# Table of mean nearest-neighbour distance, maximum atomic spin moment, density of states near the Fermi level and work function for films that contain nickel

The table contains 13 films that contain nickel together with their mean nearest-neighbour distance, maximum atomic spin moment, density of states near the Fermi level and work function, which were calculated with PBEsol in VASP.

| crystal | crystal structure | film | mean nearest-neighbour distance (Å) | max. spin moment of an atom (μB) | DOS within 0.2 eV of the Fermi level (states/eV per atom) | work function (eV) |
|---|---|---|---|---|---|---|
| Ni2Ag3Pt3(111) | – | 9 Å, Pt at the surface | 2.657 | 0.6 | 1.2 | 5.7 |
| Co2NiPt3(100) | C2/m | 19.6 Å | 2.565 | 2.0 | 1.2 | 5.5 |
| NiPd3(001) | C2/c | 4.4 Å | 2.549 | 1.0 | 1.6 | 5.3 |
| Ni3Pd2(001) | – | 9 Å, Pd at the surface | 2.445 | 0.7 | 1.5 | 5.2 |
| Fe2NiRu(110) | P4/mmm | 6.3 Å | 2.428 | 2.6 | 1.6 | 5.1 |
| Ni3Pt2(001) | C2/m | 4.1 Å | 2.473 | 0.9 | 1.8 | 5.0 |
| CoNi3(100) | I4/mmm | 5.2 Å | 2.411 | 1.9 | 1.5 | 5.0 |
| MnFe2Ni3(110) | Pmmm | 8.1 Å | 2.413 | 3.6 | 0.9 | 4.9 |
| NiPtRu2(11-20) | P3m1 | 4.0 Å | 2.419 | 0.5 | 1.8 | 4.8 |
| FeNiPd(010) | Imm2 | 5.3 Å | 2.479 | 3.0 | 1.2 | 4.6 |
| FeNi2SiGe2(110) | – | 8 Å, Fe at the surface | 2.325 | 2.8 | 0.6 | 4.6 |
| Fe2Ni2AsP(11-20) | R-3m | 5.6 Å | 2.205 | 2.0 | 1.0 | 4.6 |
| NiCu(11-20) | – | 7 Å, Cu at the surface | 2.394 | 0.5 | 1.0 | 4.5 |

Crystals with a larger mean nearest-neighbour distance tended to have a larger work function as well. The trend was broken by FeNiPd(010) and CoNi3(100): although the mean nearest-neighbour distance of FeNiPd(010) (2.479 Å) was larger than that of CoNi3(100) (2.411 Å), its work function (4.6 eV) was smaller than that of CoNi3(100) (5.0 eV). The mean nearest-neighbour distance ranged from 2.205 Å for Fe2Ni2AsP(11-20) to 2.657 Å for Ni2Ag3Pt3(111).